This table gathers calculated Poisson's ratio, estimated Vickers hardness and transverse speed of sound for 11 crystals of space group Cm. The calculations were done in UPET with PET-MAD-S 1.6.

```
crystal	Poisson's ratio	estimated Vickers hardness (GPa)	transverse speed of sound (km/s)
Si3Ge3Sn2	0.259	5.52	2.8
Al2In4As3N3	0.322	5.66	2.6
Al3In2Sb2P3	0.280	4.72	2.7
In6AsN5	0.330	6.63	2.6
AlGaInAs3	0.267	5.24	2.7
AlGaInP3	0.266	6.24	3.3
Ga2In3As2P3	0.270	5.27	2.7
GaIn3P4	0.281	5.22	2.7
AlGaInSb3	0.270	3.85	2.2
Al3InSb2P2	0.274	4.84	2.8
GaInB2Sb4	0.253	5.56	2.5
```

In this table the estimated Vickers hardness and the transverse speed of sound are not related in any clear way. If we split the table, the 4 crystals that contain antimony come to a mean estimated Vickers hardness of 4.74 GPa, compared with 5.68 GPa for the others.